The maximum atomic spin moment and maximum gap near the Fermi level of 7 point defects in crystals that contain boron were computed with PBE+D3(BJ). CP2K was used for all runs, and the table shows the results. Before these calculations, the structures had been relaxed with PBE.

| crystal | crystal structure | defect | max. spin moment of an atom (μB) | max. gap near the Fermi level (eV) |
|---|---|---|---|---|
| B3SbP2 | P3m1 | P vacancy (site 1 of 2), cell of 23 atoms | 0.84 | 0.438 |
| AlB2N3 | Cmc2_1 | N interstitial, cell of 49 atoms | 0.70 | 3.017 |
| Mg2B2O5 | P-1 | 12.5% Ga | 0.70 | 2.771 |
| LuBO3 | R-3c | Si-doped, cell of 30 atoms | 0.68 | 2.497 |
| B5AsP2N2 | Cm | As vacancy, cell of 39 atoms | 0.67 | 0.440 |
| Na3BN2 | P2_1/c | Si-doped, cell of 24 atoms | 0.55 | 0.669 |
| B2TeS2 | I4_1md | Sn-doped, cell of 30 atoms | 0.23 | 0.736 |

The largest maximum gap near the Fermi level belongs to the N interstitial in AlB2N3, at 3.017 eV. The smallest belongs to the P vacancy in B3SbP2, at 0.438 eV. The data give no clear trend between the maximum atomic spin moment and the maximum gap near the Fermi level. Si-doped LuBO3 and the As vacancy in B5AsP2N2 have nearly the same maximum atomic spin moment, 0.68 μB and 0.67 μB. Their maximum gaps near the Fermi level differ clearly, with 2.497 eV against 0.440 eV.